We calculated the mean nearest-neighbour distance, density and net spin moment per atom of 17 crystals that contain cobalt. The method was r2SCAN+rVV10. The calculations ran in the unnamed code. Note the difference between the columns. The mean atomic mass follows from the formula, not from the calculations.

```
crystal,structure,mean nearest-neighbour distance (Å),density (g/cm³),net moment per atom (μB),mean atomic mass (u)
TiCo,CsCl type,2.5798,6.7,0.446,53.40
CoRh,WC type,2.5734,10.8,1.321,80.92
InFeCo2,Heusler,2.5623,9.2,1.373,72.13
MnFe2Co4Ni5,Pmmm,2.4510,8.8,1.638,57.99
FeCo,CsCl type,2.4494,8.4,2.400,57.39
FeCo3Ge,Cmcm,2.4382,8.9,1.513,61.05
Al2InFe3Co6,Immm,2.4314,8.1,1.286,57.49
CoCl2,R-3m,2.4279,3.5,1.000,43.28
V2Co4Si3Ge,Amm2,2.3072,6.4,0.511,49.45
CsLiCoF4,P4/mmm,2.1478,4.2,0.000,39.25
Sr3Fe2CoO6,P4/mmm,2.1169,5.5,0.800,44.12
Co2B,antifluorite,2.0826,7.7,0.692,42.89
Co3InN,Pm-3m,2.0627,9.2,0.657,61.13
BaCo2O3,Cmmm,1.9824,5.8,0.358,50.53
BaSrCo4O6,C2/m,1.9767,5.6,0.334,46.39
Ga2CoO4,spinel,1.9740,6.1,0.429,37.48
SrCo2O3,Cmmm,1.9723,5.5,0.416,42.25
```

The net spin moment per atom and the mean nearest-neighbour distance tend to rise together. There may be exceptions. Not every pair follows the trend. For Al2InFe3Co6, the net spin moment per atom is 1.286 μB and the mean nearest-neighbour distance is 2.4314 Å. For TiCo, they are 0.446 μB and 2.5798 Å. So Al2InFe3Co6 has the larger net spin moment per atom but the smaller mean nearest-neighbour distance. Compare Ga2CoO4 with CsLiCoF4. The net spin moment per atom is 0.429 μB for Ga2CoO4 and 0.000 μB for CsLiCoF4. Ga2CoO4 thus has the larger net spin moment per atom. Its mean nearest-neighbour distance is nevertheless smaller, with 1.9740 Å versus 2.1478 Å. This is another exception. The largest net spin moment per atom in the table belongs to FeCo, at 2.400 μB. The smallest belongs to CsLiCoF4, at 0.000 μB. Group the crystals by whether they contain iron. There are 6 that do, with a mean net spin moment per atom of 1.502 μB. The others have a mean net spin moment per atom of 0.560 μB.